Data set of net spin moment per atom and Fermi velocity for crystals of space group Pmm2

For 6 crystals of space group Pmm2, the table reports the net spin moment per atom and Fermi velocity. These are calculated values: the unnamed code was used with PBEsol throughout.

| crystal | net moment per atom (μB) | mean Fermi velocity (×10⁵ m/s) |
|---|---|---|
| ErZrHf2 | 0.7 | 1.31 |
| CoNiPd2 | 0.8 | 2.97 |
| CaMnAsBr | 1.2 | 2.95 |
| CaMnBiBr | 1.2 | 1.82 |
| CaMnSbBr | 1.2 | 2.15 |
| MnCoNiPd | 1.5 | 2.69 |

The net spin moment per atom ranges from 0.7 μB for ErZrHf2 to 1.5 μB for MnCoNiPd. There is no clear connection between the net spin moment per atom and the Fermi velocity among these crystals.